This table covers 7 films with (100) faces. For each of them it gives the electron affinity and band gap. The values come from PW91 calculations run in VASP 6.6.1. Each crystal structure was first relaxed with PBEsol. The present values were calculated afterwards.

```
crystal        crystal structure    film  electron affinity (eV)  band gap (eV)
LiAlBr4(100)                Cmmm  16.8 Å                    5.36            0.8
GaIn2As3(100)              I-4m2   4.2 Å                    3.93            1.1
AlB2N3(100)                I-4m2   5.4 Å                    3.62            2.0
TiO2(100)                 rutile   6.9 Å                    5.73            2.1
HfTiO4(100)                 C2/m   5.0 Å                    3.67            2.3
Sc2O3(100)                  C2/m  22.6 Å                    2.77            3.8
SiO2(100)               P4_12_12   7.6 Å                    2.55            5.5
```

The electron affinity ranges from 2.55 eV for SiO2(100) to 5.73 eV for TiO2(100). In most pairs of crystals, the one with the larger electron affinity has the smaller band gap. TiO2(100) and GaIn2As3(100) go against this tendency. TiO2(100) has the larger electron affinity, 5.73 eV against 3.93 eV. Yet its band gap is larger, 2.1 eV against 1.1 eV.